## Calculated volume per atom and formation energy of crystals that contain lanthanum

Listed below are the volume per atom and formation energy of 20 crystals that contain lanthanum, as calculated with PBE using the unnamed plane-wave code. The column for the mean atomic mass contains no calculated results, since this quantity is determined by the formula.

```
crystal,structure,volume per atom (Å³),mean atomic mass (u),formation energy (eV/atom)
La4BiSb,Cmcm,33.69,148,-0.83
La2Sn,P6_3/mmc,32.26,132,-0.60
LaSb2,Cmce,31.05,127,-0.87
LaScTe,P4/nmm,28.13,104,-0.96
La3Mg3GaTl2,P-6,27.84,108,-0.42
La3Ga2In3Tl,P-6,27.41,123,-0.51
LaMoSb3,Pbcm,26.17,120,-0.48
LaPd3I2N2,Cc,24.31,92,-0.21
La4MgIn3Ag8,Pm-3m,23.88,112,-0.35
La2Ga5In5Co,I-4m2,23.81,97,-0.27
LaNi2SiBi,I4mm,19.59,99,-0.56
LaAgSO,P4/nmm,19.03,74,-2.00
LaAl7Au3,R-3c,18.82,84,-0.54
LaMnFeIr2As12,P-1,18.11,90,-0.48
LaGd3O6,Pm,15.01,71,-3.40
La2Lu2Y2O9,P3m1,14.47,63,-3.40
NaLaZr2O6,Cmmm,13.86,44,-3.13
KLaTa2O6,P4/mmm,13.33,64,-2.76
KLaZrTiO6,P2/m,13.27,41,-3.07
La2ScAlO6,P4/mmm,12.31,45,-3.28
```

The volumes per atom and mean atomic masses in the table are broadly correlated: crystals with a larger volume per atom mostly show a higher mean atomic mass. This trend is not followed by LaScTe and LaMoSb3. For LaScTe, the volume per atom is 28.13 Å³ and the mean atomic mass is 104 u, while for LaMoSb3 they are 26.17 Å³ and 120 u. Thus the volume per atom of LaScTe is larger, but its mean atomic mass is lower. The volume per atom is largest for La4BiSb (33.69 Å³) and smallest for La2ScAlO6 (12.31 Å³). When the crystals are divided according to whether they contain oxygen, the mean volume per atom is 14.47 Å³ for the 7 that do and 25.77 Å³ for those that do not.